For 15 crystals of space group P2_12_12, I calculated formation energy and volume per atom with PBE in VASP 6.6.1, and the table collects them. Keep in mind that the mean atomic mass is simply worked out from the formula.

| crystal | formation energy (eV/atom) | volume per atom (Å³) | mean atomic mass (u) |
|---|---|---|---|
| SiGeO4 | -2.041 | 8.7 | 27 |
| ZrSiO4 | -2.829 | 10.3 | 31 |
| ZrTiO4 | -3.209 | 11.6 | 34 |
| ZrGeO4 | -2.432 | 11.1 | 38 |
| VCrC | -0.312 | 10.3 | 38 |
| ZrNbO4 | -2.926 | 12.4 | 41 |
| GeSnO4 | -1.558 | 10.9 | 43 |
| ZrTiS4 | -1.292 | 21.1 | 45 |
| ZrHfO4 | -3.491 | 12.6 | 56 |
| LuSbO4 | -2.301 | 12.9 | 60 |
| HfSnO4 | -2.575 | 12.4 | 60 |
| LuMn2Fe2Ge2 | -0.304 | 14.4 | 77 |
| SrCr2Sn3 | 0.193 | 25.0 | 91 |
| WMoC | -0.133 | 12.6 | 97 |
| FeRuSb4 | -0.120 | 21.0 | 107 |

In general, a higher mean atomic mass comes with a larger volume per atom in this table. Against the tendency, WMoC and ZrTiS4 stand the other way round in volume per atom: WMoC has the higher mean atomic mass (97 u vs. 45 u), but a volume per atom of 12.6 Å³, which is smaller than 21.1 Å³. Of all entries, SrCr2Sn3 shows the largest volume per atom, 25.0 Å³, and SiGeO4 the smallest, 8.7 Å³.

Volumes calculated with PBE typically run slightly large, which pushes the densities slightly low.